### Calculated volume per atom and band gap for crystals of space group R-3c

For 18 crystals of space group R-3c we now have volume per atom and band gap, calculated at the LDA level in SIESTA. They are all in the table.

```
crystal   volume per atom (Å³)  band gap (eV)
AlH3                      7.81            2.1
ZnGeO3                   10.48            1.4
In2S3                    21.72            0.4
GaCl3                    19.88            1.6
LiWO3                    10.19            0.0
Sc2O3                    11.22            4.2
Ti2O3                     9.95            0.0
GaBr3                    24.37            0.6
CdCO3                    10.95            3.0
Cr2O3                     8.90            1.0
ZnCO3                     8.90            3.8
Al5Co                    13.83            0.0
Bi2O3                    15.74            1.8
Li2I3                    27.50            0.0
InFeO3                    9.85            0.0
Y2O3                     13.97            4.4
In2O3                    12.59            1.1
IrTe6Cl3                 27.55            0.8
```

Al5Co and Y2O3 have nearly the same volume per atom (13.83 Å³ and 13.97 Å³) but clearly different band gaps: 0.0 eV and 4.4 eV. Volume per atom and band gap look unrelated in this set, at least as far as we can tell from the table.